## Films with (110) faces compared by band gap, electron affinity and ionisation energy

Below are band gap, electron affinity and ionisation energy of 6 films with (110) faces, calculated with r2SCAN using the unnamed plane-wave code.

| crystal | crystal structure | film | band gap (eV) | electron affinity (eV) | ionisation energy (eV) |
|---|---|---|---|---|---|
| LaH3(110) | Fm-3m | 5.8 Å | 1.3 | 1.370 | 2.708 |
| PaYO4(110) | I4_1/amd | 7.5 Å | 3.3 | 1.817 | 5.136 |
| MgO(110) | rock salt | 14.9 Å | 2.7 | 2.086 | 4.832 |
| Na3Bi(110) | Fm-3m | 16.1 Å | 0.2 | 3.205 | 3.369 |
| TiNiGe(110) | half-Heusler | 11.9 Å | 0.3 | 3.991 | 4.276 |
| SiGe(110) | zinc blende | 3.9 Å, H-capped | 2.4 | 2.704 | 5.139 |

Crystals with a larger band gap mostly have a higher ionisation energy too. LaH3(110) and Na3Bi(110) go against this: LaH3(110) has the larger band gap (1.3 eV vs 0.2 eV), yet its ionisation energy is lower (2.708 eV vs 3.369 eV). At 3.3 eV, the band gap of PaYO4(110) is the largest here. The band gap of Na3Bi(110), 0.2 eV, is the smallest.